Here we have 13 crystals of space group P3m1, and for each one the table lists the elastic constant C11 and Debye temperature, which we calculated with SevenNet-0 in SevenNet.

| crystal | C11 (GPa) | elastic Debye temperature (K) |
|---|---|---|
| TaWCN | 462.4 | 373 |
| PtRhRu2 | 346.8 | 262 |
| TiNbMoN3 | 337.8 | 398 |
| HfSi2C3 | 320.1 | 445 |
| Ta2NbVC2 | 305.2 | 348 |
| CoNiCu | 268.8 | 354 |
| Zr4Hf2P5C | 226.0 | 392 |
| La5YO9 | 176.7 | 258 |
| Li3LaAsP | 109.0 | 357 |
| AlInAsP | 101.1 | 289 |
| Ga3SbP2 | 88.8 | 255 |
| AlCuTe2 | 71.6 | 193 |
| Cd8Te4Se3S | 47.7 | 140 |

So Debye temperature and elastic constant C11 tend to rise together, and a higher Debye temperature generally means a higher elastic constant C11. Against the trend, Zr4Hf2P5C has a higher Debye temperature than PtRhRu2, 392 K against 262 K, and an elastic constant C11 that is lower, 226.0 GPa against 346.8 GPa. Among these crystals, TaWCN has the highest elastic constant C11, 462.4 GPa, while Cd8Te4Se3S has the lowest, 47.7 GPa.